This table reports calculated formation energies for 10 crystals that contain copper. The calculations were made with PBE in VASP. The column of mean atomic masses is derived from the formulas alone.

| crystal | structure | formation energy (eV/atom) | mean atomic mass (u) |
|---|---|---|---|
| Cu9AuSn2 | P3m1 | 0.24 | 84 |
| Ni3Cu3Ir2 | P2/c | 0.07 | 94 |
| CuAuSn4Bi4 | C2 | 0.02 | 157 |
| Mn2Ni3Cu3 | P-4m2 | -0.04 | 60 |
| Al5Cu3Au2 | C2/m | -0.26 | 72 |
| Cu4SO | P-43m | -0.26 | 50 |
| Al5Cu3Ru2 | P4/mmm | -0.42 | 53 |
| TaCu3S4 | P-43m | -0.62 | 62 |
| CuAgF4 | P2_1/c | -1.33 | 41 |
| Ca3Cu2HgO6 | P2/m | -1.62 | 45 |

The formation energy ranges from -1.62 eV/atom for Ca3Cu2HgO6 to 0.24 eV/atom for Cu9AuSn2. The table shows a general trend of higher formation energies in crystals with higher mean atomic masses. TaCu3S4 does not fit this tendency: its mean atomic mass is higher than that of Cu4SO (62 u against 50 u), yet its formation energy is lower (-0.62 eV/atom against -0.26 eV/atom). The mean formation energy is 0.00 eV/atom for the 3 crystals that contain gold and -0.60 eV/atom for the others.